Computed elastic constant C33, mean nearest-neighbour distance and elastic constant C13 of crystals that contain germanium

Below you will find elastic constant C33, mean nearest-neighbour distance and elastic constant C13 of 10 crystals that contain germanium. The numbers come from PET-MAD-S 1.6 calculations run in UPET 0.3.1.

```
crystal	C33 (GPa)	mean nearest-neighbour distance (Å)	C13 (GPa)
GeSn (wurtzite)	106.91	2.66	23.83
Ge3Sn3P5N3 (P-6)	144.76	2.14	16.86
Li8GeO6 (P6_3cm)	146.60	1.88	46.43
Ru3SiGe4 (P3m1)	218.92	2.42	90.25
Nb2Ge2BiSb (P4mm)	222.18	2.78	58.43
TaGe (I4_1md)	245.28	2.62	101.71
Pt4Si3Ge3 (P-6m2)	250.21	2.50	103.38
NbSi3Ge2C2 (P3m1)	266.75	2.05	87.76
Zr3Ge3N8 (R3)	280.66	1.89	61.40
TaPdGe (P4/nmm)	316.93	2.59	109.27
```

The largest mean nearest-neighbour distance in the table belongs to Nb2Ge2BiSb, at 2.78 Å, and the smallest to Li8GeO6, at 1.88 Å. We could not find any clear link between mean nearest-neighbour distance and elastic constant C13 in these results.